# Crystals that contain silicon: band gap and effective hole mass

The table lists the band gap and effective hole mass of 6 crystals that contain silicon, calculated with PBE in GPAW. The calculations start from structures that had already been relaxed with PBEsol. The mean atomic mass is not a calculated result. It follows from the chemical formula.

\begin{tabular}{lrrrr}
\hline
crystal & structure & mean atomic mass (u) & band gap (eV) & hole mass (mₑ) \\
\hline
HfSi3C4 & P3m1 & 38.8 & 0.9 & 0.387 \\
Ti2SiSnO8 & Pmmm & 30.9 & 1.4 & 1.934 \\
ZnCdSiO4 & Imma & 38.6 & 1.6 & 1.046 \\
Si3CO8 & Cmmm & 18.7 & 2.1 & 1.382 \\
Si2GeSnO8 & Immm & 31.3 & 2.5 & 1.357 \\
Si3SnO8 & Immm & 27.6 & 3.3 & 1.352 \\
\hline
\end{tabular}

At 1.934 mₑ, the effective hole mass of Ti2SiSnO8 is the largest in the table. At 0.387 mₑ, that of HfSi3C4 is the smallest. Effective hole mass and mean atomic mass mostly change in opposite directions, with larger effective hole masses going along with lower mean atomic masses. Ti2SiSnO8 and Si3CO8 go against this. Ti2SiSnO8 has the larger effective hole mass (1.934 mₑ against 1.382 mₑ), yet its mean atomic mass, 30.9 u, is higher than that of Si3CO8, 18.7 u. The mean effective hole mass is 1.548 mₑ among the 3 crystals that contain tin and 0.938 mₑ among the others. Si3CO8 and Si2GeSnO8 nearly match in effective hole mass (1.382 mₑ and 1.357 mₑ), whereas their mean atomic masses stand clearly apart at 18.7 u and 31.3 u. As is usual for PBE, the calculated band gaps are likely smaller than measured ones.